# Table of density of states near the Fermi level, work function, surface energy and mean nearest-neighbour distance for films with (110) faces

The table lists the density of states near the Fermi level, work function, surface energy and mean nearest-neighbour distance of 9 films with (110) faces. All values were calculated with PBEsol in VASP.

```
crystal,crystal structure,film,DOS within 0.2 eV of the Fermi level (states/eV per atom),work function (eV),surface energy (J/m²),mean nearest-neighbour distance (Å)
LaC2(110),I4/mmm,13.8 Å,0.310,2.52,0.64,1.74
Nb2Cr2CN(110),P4mm,6.4 Å,0.652,4.12,2.19,2.01
HfNbC2(110),P4/mmm,6.8 Å,0.268,3.44,1.72,2.20
Fe(110),bcc,11.8 Å,1.056,4.94,2.90,2.40
WAs(110),I4_1md,7.1 Å,0.600,4.55,1.58,2.49
Al2CuIr(110),Cmme,8.6 Å,0.386,4.78,1.81,2.50
TaAlOs2(110),Heusler,8.7 Å,0.598,4.83,3.10,2.60
InRh(110),CsCl type,9.0 Å,0.503,4.74,1.29,2.71
LaZn2(110),Imma,5.9 Å,0.836,3.32,1.22,2.71
```

The surface energy ranges from 0.64 J/m² for LaC2(110) to 3.10 J/m² for TaAlOs2(110). Crystals with a higher surface energy mostly have a larger work function as well. Nb2Cr2CN(110) does not fit this pattern when set beside InRh(110). Its surface energy is higher, 2.19 J/m² against 1.29 J/m². Its work function is smaller, 4.12 eV against 4.74 eV.